For 6 sheets that contain scandium, the table reports the mean nearest-neighbour distance and band gap. These are calculated values: CP2K was used with optB88-vdW throughout.

| crystal | form | mean nearest-neighbour distance (Å) | band gap (eV) |
|---|---|---|---|
| Sc2Te2Se | single layer | 2.7961 | 0.776 |
| ScCuAsCl | 2 layers | 2.4885 | 0.000 |
| Sc2Sb2Te5S | single layer | 2.8012 | 0.910 |
| Sc2SbAsTe5S | single layer | 2.7347 | 0.353 |
| ScTaS6 | single layer | 2.3008 | 0.000 |
| Sc2As2Te5S | single layer | 2.6792 | 0.395 |

The mean nearest-neighbour distance ranges from 2.3008 Å for ScTaS6 to 2.8012 Å for Sc2Sb2Te5S. There is a tendency, with some exceptions, for the mean nearest-neighbour distance to be larger in crystals where the band gap is larger. Sc2As2Te5S and Sc2SbAsTe5S go against this tendency. The band gap of Sc2As2Te5S (0.395 eV) is larger than that of Sc2SbAsTe5S (0.353 eV), yet its mean nearest-neighbour distance (2.6792 Å) is smaller than the mean nearest-neighbour distance of Sc2SbAsTe5S (2.7347 Å).